Values of minimum direct gap and effective electron mass were calculated for 12 crystals that contain cadmium using LDA in CP2K 2026.2 and are tabulated here. Geometries come from a prior relaxation with r2SCAN.

| crystal | minimum direct gap (eV) | electron mass (mₑ) |
|---|---|---|
| Zn2Cd4Se5S (P3m1) | 0.39 | 0.05 |
| Cd2SeS (I2_12_12_1) | 0.48 | 0.05 |
| Mg3CdTeS3 (P3m1) | 0.70 | 0.18 |
| CdAg2SiS4 (I-42m) | 0.87 | 0.16 |
| Mg2Cd3Te5 (R3m) | 0.92 | 0.08 |
| La2CdNiO6 (R-3) | 1.13 | 3.01 |
| CaMg2ZnCd2O6 (Cm) | 1.16 | 0.23 |
| CaMg2ZnCd2Se6 (Cm) | 1.23 | 0.13 |
| MgCdO2 (P4/nmm) | 1.43 | 0.21 |
| CaMg2ZnCd2S6 (Cm) | 1.81 | 0.19 |
| Sc2Al3InCd3O12 (Cm) | 1.86 | 0.37 |
| Sc2CdO4 (spinel) | 2.69 | 0.35 |

Of the crystals in the table, Sc2CdO4 has the largest minimum direct gap, at 2.69 eV, and Zn2Cd4Se5S has the smallest minimum direct gap, at 0.39 eV. There is a positive tendency: where the effective electron mass is larger, the minimum direct gap is usually larger. La2CdNiO6 is an exception to this: its effective electron mass is larger than that of CaMg2ZnCd2S6 (3.01 mₑ against 0.19 mₑ), yet its minimum direct gap is smaller (1.13 eV against 1.81 eV). The 5 crystals that contain oxygen have a mean minimum direct gap of 1.65 eV, against 0.91 eV for the others.